The table below gives the mean nearest-neighbour distance, longitudinal speed of sound, elastic constant C12 and Poisson's ratio for 13 crystals of four elements. All numbers come from r2SCAN calculations run in the unnamed plane-wave code.

```
crystal             mean nearest-neighbour distance (Å)  longitudinal speed of sound (km/s)  C12 (GPa)  Poisson's ratio
Cs2InBiBr6 (Fm-3m)                                 3.14                                 2.4        4.3           0.3087
LiIn2BiSe2 (I-4m2)                                 2.65                                 3.1       18.5           0.3030
Cs2NaMoF6 (Fm-3m)                                  2.31                                 3.8       28.6           0.2787
Ga6Sb3As2P (P3m1)                                  2.50                                 4.6       37.3           0.2385
SrTaNiAs2 (I-4m2)                                  2.67                                 3.9       62.4           0.3465
Sr2FeRuO6 (Fm-3m)                                  2.12                                 7.1      107.6           0.2682
BaLaTi2O6 (Fm-3m)                                  2.15                                 7.3      117.0           0.2642
ZrHf2NbN4 (I-4m2)                                  2.23                                 6.8      119.9           0.2657
TiNbRhMo (F-43m)                                   2.73                                 6.2      125.1           0.3095
ZrHf2CN2 (P3m1)                                    2.26                                 6.7      130.7           0.2149
Ti2Mo2CN (I-4m2)                                   2.02                                 6.6      155.6           0.3178
AlGaIn2O6 (R3)                                     1.97                                 6.9      166.2           0.2880
Zr2GeSnO8 (I-42m)                                  1.95                                 7.1      168.0           0.3448
```

The columns for elastic constant C12 and mean nearest-neighbour distance show a trend. The mean nearest-neighbour distance mostly decreases as the elastic constant C12 increases. Comparing TiNbRhMo and Cs2NaMoF6 shows an exception. The elastic constant C12 is higher for TiNbRhMo (125.1 GPa) than for Cs2NaMoF6 (28.6 GPa). The mean nearest-neighbour distance, however, is larger for TiNbRhMo (2.73 Å) than for Cs2NaMoF6 (2.31 Å). Among these crystals, the elastic constant C12 is highest for Zr2GeSnO8, with 168.0 GPa. It is lowest for Cs2InBiBr6, with 4.3 GPa. I split the table into two groups. The 4 crystals that contain oxygen have a mean elastic constant C12 of 139.7 GPa. For the rest, the mean is 75.8 GPa.